### Calculated density of states near the Fermi level and substitution energy for aluminium-doped crystals

Listed here are 12 aluminium-doped crystals, each with its density of states near the Fermi level and substitution energy as calculated in GPAW at the PBEsol level.

| crystal | crystal structure | defect | DOS within 0.4 eV of the Fermi level (states/eV per atom) | substitution energy (eV) |
|---|---|---|---|---|
| TiSi2 | Cmcm | Al-doped, cell of 30 atoms | 0.27 | 0.2 |
| GaFe3 | P6_3/mmc | Al-doped, cell of 24 atoms | 0.79 | −0.2 |
| SiGeSn | P3m1 | Al-doped, cell of 24 atoms | 0.13 | 0.2 |
| ReB2 | P6_3/mmc | Al-doped, cell of 24 atoms | 0.23 | 3.5 |
| Nb3Ga | Pm-3n | Al-doped, cell of 32 atoms | 1.25 | 0.1 |
| Co | fcc | Al-doped, cell of 27 atoms | 1.10 | −1.0 |
| SiGe2Sn | P3m1 | Al-doped, cell of 36 atoms | 0.11 | 0.1 |
| NbZn3 | Cu3Au type | Al-doped, cell of 32 atoms | 0.33 | −0.7 |
| Ti3SiC2 | P6_3/mmc | Al-doped, cell of 48 atoms | 0.29 | 0.5 |
| Cr3Si | Pm-3n | Al-doped, cell of 32 atoms | 0.68 | 1.3 |
| WSiGe | P4/mmm | Al-doped, cell of 24 atoms | 0.21 | −0.4 |
| Hf3Ge2 | P4/mbm | Al-doped, cell of 30 atoms | 0.65 | 1.1 |

Knowing the density of states near the Fermi level of a crystal here does not tell you much about its substitution energy, since the two are not related in any obvious way. The highest substitution energy in the table belongs to Al-doped ReB2 (3.5 eV), and the lowest to Al-doped Co (−1.0 eV).